**Calculated formation energy and density of states near the Fermi level for crystals that contain lead**

This table holds calculated formation energy and density of states near the Fermi level for 12 crystals that contain lead. The method is rev-vdW-DF2, and the program is CP2K. The mean atomic mass is not a calculated result. It follows from the formula.

```
crystal      structure  mean atomic mass (u)  formation energy (eV/atom)  DOS within 0.2 eV of the Fermi level (states/eV per atom)
Si3Ge2PbC2        P3m1                    58                       0.247                                                        0.2
TaPbSe2          P-6m2                   137                      -0.675                                                        0.4
GePb4C3           Amm2                   117                       1.292                                                        0.2
Ge2Pb5C3          P3m1                   122                       1.120                                                        0.3
BaPb5           P6/mmm                   196                      -0.260                                                        0.5
SiPbC2           P-3m1                    65                       1.099                                                        0.4
GeSnPb8            R3m                   185                       0.256                                                        0.3
GePbC2            P3m1                    76                       1.292                                                        0.3
Si3GePb2C4         R3m                    62                       0.495                                                        0.2
Ta2PbS6           C2/m                    85                      -0.983                                                        0.3
Ge5PbC2           P3m1                    74                       0.427                                                        0.2
Ir3Pb       Cu3Au type                   196                       0.681                                                        1.5
```

Between the density of states near the Fermi level and the formation energy there is no clear pattern here. The 7 crystals that contain carbon have a mean formation energy of 0.853 eV/atom. The others average -0.196 eV/atom.